Crystals of space group Imm2: volume per atom, density, shear modulus and Debye temperature

The table covers 8 crystals of space group Imm2. Their volume per atom, density, shear modulus and Debye temperature were obtained from calculations with PET-OMat-S in UPET 0.3.1.

```
crystal      volume per atom (Å³)  density (g/cm³)  shear modulus (GPa)  elastic Debye temperature (K)
MnFeNi2                    11.032              8.6                   93                         476.42
Si2Ge7Sn                   24.251              4.7                   41                         337.85
GePb3C2                    23.275              8.5                   33                         227.05
MgCd2Te2S                  31.695              4.7                   15                         187.40
Ge5SnPb4                   32.709              6.7                   22                         186.68
ZnCd2Hg2Se5                28.920              6.2                   16                         176.99
Li2GeTe3                   31.053              4.2                    7                         139.36
InAu2Sb3                   28.929              8.4                   11                         127.05
```

In the table, Li2GeTe3 has the lowest shear modulus, 7 GPa, and MnFeNi2 the highest, 93 GPa. A higher Debye temperature mostly goes with a higher shear modulus. The trend does not hold for MgCd2Te2S compared with Ge5SnPb4. With a Debye temperature of 187.40 K against 186.68 K, MgCd2Te2S still has the lower shear modulus, 15 GPa against 22 GPa.